**Screening of crystals that contain selenium: volumes per atom**

Listed below are the volumes per atom of 16 crystals that contain selenium, as obtained from calculations at the PET-OMAD-S level with UPET 0.3.1. The column for mean atomic mass is derived from the chemical formulae rather than from the calculations.

| crystal | structure | volume per atom (Å³) | mean atomic mass (u) |
|---|---|---|---|
| Sn6SeS5 | Amm2 | 23.42 | 79.3 |
| Ta3MoSe6 | R3 | 19.49 | 111.3 |
| ZnAl2Se4 | I-42m | 23.36 | 62.2 |
| InSbSe2 | I4/mcm | 26.44 | 98.6 |
| Zn5TeSe2S2 | Imm2 | 22.10 | 67.7 |
| GeSnSeS | Amm2 | 22.97 | 75.6 |
| Mg3Se2S | P3m1 | 24.90 | 43.8 |
| ZnBeTeSe | Ima2 | 22.21 | 70.2 |
| Mg3ZnSeS3 | Cm | 22.54 | 39.2 |
| Lu4SeS3 | Pm-3m | 19.72 | 109.4 |
| Hg6TeSe2S3 | Cm | 27.89 | 132.1 |
| ZnCd3SeS3 | Cm | 24.07 | 72.2 |
| GaCuSe2 | P-4m2 | 21.49 | 72.8 |
| Ge6Te3SeS2 | Pmmm | 23.02 | 80.1 |
| Mg2ZnHgTe3Se | Pm | 30.58 | 97.0 |
| Zn2CdSe2S | I-4m2 | 23.01 | 72.2 |

No consistent tendency in the mean atomic mass can be read from the volume per atom for this set of crystals. Mg2ZnHgTe3Se shows the largest volume per atom in the set, 30.58 Å³, while the smallest volume per atom, 19.49 Å³, is found for Ta3MoSe6. The 3 crystals that contain magnesium have a mean volume per atom of 26.01 Å³, compared with 23.01 Å³ for the remaining ones.